Calculations with optB88-vdW in SIESTA give the maximum atomic spin moments of the 10 crystals of three elements shown in the table. The geometries used here come from an earlier relaxation with PBE. The mean atomic mass column is derived from the formula of each crystal, not calculated.

| crystal | structure | max. spin moment of an atom (μB) | mean atomic mass (u) |
|---|---|---|---|
| Ni2CuIr | Pmmm | 0.163 | 93 |
| Mn3CoTe4 | C2/m | 3.838 | 92 |
| Mn3CrTe4 | C2/m | 4.024 | 91 |
| Co5Ir3Si8 | Cm | 0.383 | 69 |
| MnNiGe | Pnma | 3.077 | 62 |
| MnFeCo2 | Cmm2 | 2.556 | 57 |
| MnAl2Cu | P4/mmm | 2.150 | 43 |
| CrMoC2 | P4/mmm | 1.867 | 43 |
| SrCoO3 | cubic perovskite | 1.856 | 39 |
| TiVO4 | I-4m2 | 0.958 | 27 |

The mean atomic mass and the maximum atomic spin moment show no clear relation in this table. The mean maximum atomic spin moment is 3.129 μB over the 5 crystals that contain manganese and 1.045 μB over the rest.